**Mean nearest-neighbour distance and density of states near the Fermi level computed for a set of films that contain silicon**

The mean nearest-neighbour distance and density of states near the Fermi level of 13 films that contain silicon were computed at the WC level with SIESTA 5.4.2. The table below collects the results.

```
crystal	crystal structure	film	mean nearest-neighbour distance (Å)	DOS within 0.2 eV of the Fermi level (states/eV per atom)
Si3Sn3S2O10(010)	–	10 Å, S at the surface	1.90	0.093
Si3Sn3Se2O10(010)	–	10 Å, Se at the surface	1.91	0.166
Si2GeC(11-20)	P3m1	3.4 Å	1.94	0.131
Si3C(11-20)	R3m	4.9 Å	2.00	0.376
CoNiSi2(010)	Pmn2_1	10.3 Å	2.27	0.703
NiPtSi2(100)	Pmn2_1	8.8 Å	2.32	0.449
ZrCuSiP(100)	P4/nmm	3.6 Å	2.39	0.402
PdPtSiGe(100)	Pmn2_1	7.2 Å	2.42	0.389
TiPdSi2(010)	P2_1/m	7.0 Å	2.43	0.601
NbSiAs(100)	–	10 Å, As at the surface	2.58	0.490
Nb3GaSi3As2(100)	–	10 Å, Ga at the surface	2.58	0.769
Nb3Si3SnAs2(100)	–	10 Å, Sn at the surface	2.59	0.508
TiSi(100)	Cmmm	9.1 Å	2.62	0.793
```

A larger mean nearest-neighbour distance generally went together with a higher density of states near the Fermi level. Against this tendency, the density of states near the Fermi level of PdPtSiGe(100) (0.389 states/eV per atom) was lower than that of CoNiSi2(010) (0.703 states/eV per atom), even though its mean nearest-neighbour distance was larger (2.42 Å against 2.27 Å). The calculated mean nearest-neighbour distance was largest for TiSi(100) (2.62 Å) and smallest for Si3Sn3S2O10(010) (1.90 Å).